## Calculated volume per atom and linear thermal expansion coefficient at 300 K of crystals of space group P4/mmm

The volume per atom and linear thermal expansion coefficient at 300 K of 10 crystals of space group P4/mmm were computed with PBEsol in Quantum ESPRESSO. The table collects the results.

| crystal | volume per atom (Å³) | linear thermal expansion at 300 K (×10⁻⁶/K) |
|---|---|---|
| Al2NiRh | 12.5 | 10.5 |
| ZrHfC2 | 12.5 | 5.4 |
| CuIr | 12.8 | 10.0 |
| TiZnIr2 | 13.9 | 7.8 |
| AgPt | 15.7 | 11.7 |
| TiAl | 15.8 | 9.2 |
| Mg4SiGe | 21.3 | 14.7 |
| Ca2TeSe | 28.3 | 16.5 |
| Ba2TeS | 37.3 | 19.4 |
| RbKBr2 | 37.6 | 39.3 |

Where the linear thermal expansion coefficient at 300 K is larger, the volume per atom is usually larger too. The tendency does not hold for Al2NiRh and TiZnIr2. Although the linear thermal expansion coefficient at 300 K of Al2NiRh is larger (10.5 ×10⁻⁶/K against 7.8 ×10⁻⁶/K), its volume per atom is smaller (12.5 Å³ against 13.9 Å³).